**Calculated band gaps for crystals that contain arsenic**

This file holds band gaps for 7 crystals that contain arsenic. The values come from MN15 calculations run in VASP 6.6.1. The crystal structures were relaxed with r2SCAN before these calculations. The mean atomic mass is given by the formula of each crystal. It is not a result of the calculations.

| crystal | structure | band gap (eV) | mean atomic mass (u) |
|---|---|---|---|
| AlGaIn4As6 | P3m1 | 1.820 | 84 |
| GaInAsP | Pmm2 | 2.371 | 73 |
| In5SbAs4 | Imm2 | 0.794 | 100 |
| GaAs | zinc blende | 2.781 | 72 |
| CaMg2AsN | P4/mmm | 2.292 | 36 |
| Ga5SbAs4 | Imm2 | 2.162 | 77 |
| Al5SbAs4 | Imm2 | 2.827 | 56 |

The table shows a trend. Where the mean atomic mass is higher, the band gap is mostly smaller. The trend does not hold for GaAs and CaMg2AsN. Mean atomic mass: 72 u for GaAs, 36 u for CaMg2AsN. Band gap: 2.781 eV for GaAs, 2.292 eV for CaMg2AsN. So GaAs has the higher mean atomic mass, but its band gap is larger. Replacing one element by the next one down its group lowers the band gap each time: Al5SbAs4 2.827 eV, Ga5SbAs4 2.162 eV, In5SbAs4 0.794 eV. Not all of these crystals may be possible to make. Calculations of this kind do not show this. Some exist only on paper.